Values of distance to the site's neighbours and change in volume per atom for point defects in crystals that contain germanium

Here we look at 12 point defects in crystals that contain germanium. For each one the table gives distance to the site's neighbours and change in volume per atom, calculated with GFN1-xTB using tblite.

```
crystal,crystal structure,defect,mean distance to neighbours (Å),change in volume (%)
Ge11Sn5,P3m1,20% Bi,3.0243,4.245
Si5Ge4C,I-4m2,20% Ga,2.5457,2.418
Si9Ge5,R3m,11.1% Sb,2.7498,2.099
SiGe5Sn2,P3m1,20% Ga,2.5600,0.974
Si7Ge,R3m,"Ga-doped, +1% biaxial strain in the (0001) plane, cell of 32 atoms",2.4835,0.722
Si2Ge13Sn,P3m1,2.56% In,2.6993,-0.066
Ge3Sn5,P-43m,"P-doped, cell of 32 atoms",2.6040,-0.293
Si2GeSn,R3m,"Sb-doped, cell of 28 atoms",2.6285,-0.384
Ge5Sn3,Pm,16.7% Ga,2.5196,-1.389
SiGe6Sn,P3m1,"B-doped, cell of 32 atoms",2.2665,-2.642
Si4Ge5Sn,R3m,"B-doped, cell of 30 atoms",2.2378,-2.695
Ge3Sn,Pmn2_1,16.7% B,2.1834,-12.162
```

Of all the crystals here, Ge11Sn5 with 20% Bi has the largest change in volume per atom, with 4.245 %. The smallest change in volume per atom is found for Ge3Sn with 16.7% B, with -12.162 %. Most crystals with a larger change in volume per atom also have a larger distance to the site's neighbours. This is a tendency, not a strict rule. The tendency does not hold everywhere. Take Si5Ge4C with 20% Ga and Si2Ge13Sn with 2.56% In. The change in volume per atom of Si5Ge4C with 20% Ga is 2.418 % and that of Si2Ge13Sn with 2.56% In is -0.066 %, so Si5Ge4C with 20% Ga has the larger change in volume per atom. Even so, the distance to the site's neighbours of Si5Ge4C with 20% Ga is smaller than that of Si2Ge13Sn with 2.56% In, 2.5457 Å compared with 2.6993 Å.